Crystals of space group R-3c and their calculated minimum direct gaps

Calculations with rev-vdW-DF2, carried out in VASP, provide the minimum direct gaps of the 8 crystals of space group R-3c listed in the table below. The calculations were performed on crystal structures that had first been relaxed with PBEsol. Whereas the other quantities were calculated, the mean atomic mass is fixed by the chemical formula.

| crystal | minimum direct gap (eV) | mean atomic mass (u) |
|---|---|---|
| AlF3 | 7.8 | 21 |
| Al2O3 | 6.1 | 20 |
| CdCO3 | 3.8 | 34 |
| Ga2O3 | 3.0 | 37 |
| Cs6Cl4O | 2.1 | 87 |
| Cs6I4O | 2.0 | 120 |
| Cs6Br4O | 1.9 | 103 |
| NbCuO3 | 0.4 | 41 |

On the whole, the mean atomic mass is lower where the minimum direct gap is larger. Compared with NbCuO3, Cs6I4O has the larger minimum direct gap (2.0 eV against 0.4 eV) and nevertheless the higher mean atomic mass (120 u against 41 u), contrary to the tendency.